For 10 crystals that contain arsenic, we calculated the density and mean nearest-neighbour distance with SOGGA11 in VASP, and the results are listed in the table.

<table>
<tr><th>crystal</th><th>density (g/cm³)</th><th>mean nearest-neighbour distance (Å)</th></tr>
<tr><td>TaAs (rock salt)</td><td>11.39</td><td>2.652</td></tr>
<tr><td>Lu2BiAs (P4/nmm)</td><td>8.44</td><td>2.803</td></tr>
<tr><td>ZnGeAs2 (I-42d)</td><td>5.27</td><td>2.444</td></tr>
<tr><td>Ga4AsP3 (P-43m)</td><td>4.43</td><td>2.381</td></tr>
<tr><td>Hf3As4 (C2/m)</td><td>8.62</td><td>2.680</td></tr>
<tr><td>NbAs (I4_1md)</td><td>7.85</td><td>2.633</td></tr>
<tr><td>Zn2GeSnAs4 (I-4)</td><td>5.37</td><td>2.472</td></tr>
<tr><td>Ga3AlAs4 (Amm2)</td><td>4.88</td><td>2.453</td></tr>
<tr><td>ZnSnAs2 (I-42d)</td><td>5.44</td><td>2.512</td></tr>
<tr><td>CaAlAsO (P6_3mc)</td><td>3.39</td><td>2.090</td></tr>
</table>

The highest density in the table belongs to TaAs, at 11.39 g/cm³, and the lowest to CaAlAsO, at 3.39 g/cm³. In most cases, going to a crystal with a higher density also brings a larger mean nearest-neighbour distance. TaAs and Lu2BiAs run against this: TaAs has the higher density (11.39 g/cm³ against 8.44 g/cm³), yet its mean nearest-neighbour distance is smaller (2.652 Å against 2.803 Å).